Longitudinal speed of sound and Fermi velocity of crystals with the rock-salt structure

The following table gives calculated values of longitudinal speed of sound and Fermi velocity for 6 crystals with the rock-salt structure. All calculations used PBE and were run in CP2K.

```
crystal  longitudinal speed of sound (km/s)  mean Fermi velocity (×10⁵ m/s)
NiS                                     6.0                            6.58
YSe                                     4.6                            8.42
CrTe                                    4.2                            7.37
LaSe                                    4.1                            8.04
ScSe                                    5.2                            6.35
NbGe                                    5.3                            4.75
```

The highest Fermi velocity in the table belongs to YSe, with 8.42 ×10⁵ m/s. The lowest belongs to NbGe, with 4.75 ×10⁵ m/s. The longitudinal speed of sound and the Fermi velocity tend to run in opposite directions: where the longitudinal speed of sound is higher, the Fermi velocity is usually lower. Compare NiS and ScSe: the longitudinal speed of sound is 6.0 km/s for NiS and 5.2 km/s for ScSe, so NiS has the higher longitudinal speed of sound. Its Fermi velocity, however, is higher: 6.58 ×10⁵ m/s against 6.35 ×10⁵ m/s. The 3 crystals that contain selenium have a mean Fermi velocity of 7.60 ×10⁵ m/s. The others have a mean of 6.23 ×10⁵ m/s. In the series ScSe 6.35 ×10⁵ m/s, YSe 8.42 ×10⁵ m/s, LaSe 8.04 ×10⁵ m/s, one element moves down a group of the periodic table, but the Fermi velocity does not change in one direction throughout.